This table collects calculated degree of spin polarisation near the Fermi level, density of states near the Fermi level and maximum atomic spin moment for 8 crystals that contain nickel, obtained with r2SCAN as implemented in VASP. The crystal structures were relaxed with PBEsol before these calculations.

\begin{tabular}{lrrr}
\hline
crystal & degree of spin polarisation (\%) & DOS within 0.2 eV of the Fermi level (states/eV per atom) & max. spin moment of an atom (μB) \\
\hline
Mn2GaInNi4 (R-3m) & 47.1 & 0.678 & 3.756 \\
MnCoNiPd (Pmmm) & 49.3 & 0.540 & 3.708 \\
Fe3NiPtIr (P4mm) & 72.2 & 0.900 & 3.305 \\
Co2Ni5Pt (P4/mmm) & 71.5 & 0.962 & 2.026 \\
Co3Ni2 (C2/m) & 64.7 & 0.761 & 1.898 \\
CoNiB (Fmmm) & 44.6 & 0.802 & 1.278 \\
NiPd (C2/m) & 77.2 & 1.105 & 0.912 \\
V6NiGe (Pm-3) & 24.6 & 1.018 & 0.395 \\
\hline
\end{tabular}

Among these crystals, the largest maximum atomic spin moment belongs to Mn2GaInNi4, at 3.756 μB, and the smallest to V6NiGe, at 0.395 μB. In general, a larger maximum atomic spin moment goes with a lower density of states near the Fermi level in this table, though not in every case. One case against the tendency: Fe3NiPtIr, with a larger maximum atomic spin moment than Co3Ni2 (3.305 μB against 1.898 μB), has a density of states near the Fermi level of 0.900 states/eV per atom, which is higher than the 0.761 states/eV per atom of Co3Ni2.